# Table of density and volume per atom for crystals that contain lithium

The density and volume per atom shown for these 6 crystals that contain lithium come from AM05 calculations run in ABINIT. The column of mean atomic mass is taken from the formula of each crystal.

| crystal | mean atomic mass (u) | density (g/cm³) | volume per atom (Å³) |
|---|---|---|---|
| KLiTe2 (P6_3/mmc) | 75 | 3.534 | 35.386 |
| Li2As2C (I4/mmm) | 35 | 2.176 | 26.825 |
| Li2CN2 (I4/mmm) | 11 | 1.507 | 11.877 |
| Li2S (antifluorite) | 15 | 1.655 | 15.360 |
| BaLiF3 (cubic perovskite) | 40 | 5.254 | 12.722 |
| Li2P2C (I4/mmm) | 18 | 1.215 | 24.003 |

In most cases, a crystal with a higher mean atomic mass also has a larger volume per atom. One exception is BaLiF3. It has a higher mean atomic mass than Li2P2C, 40 u against 18 u, but a smaller volume per atom, 12.722 Å³ against 24.003 Å³. The volume per atom ranges from 11.877 Å³ for Li2CN2 to 35.386 Å³ for KLiTe2.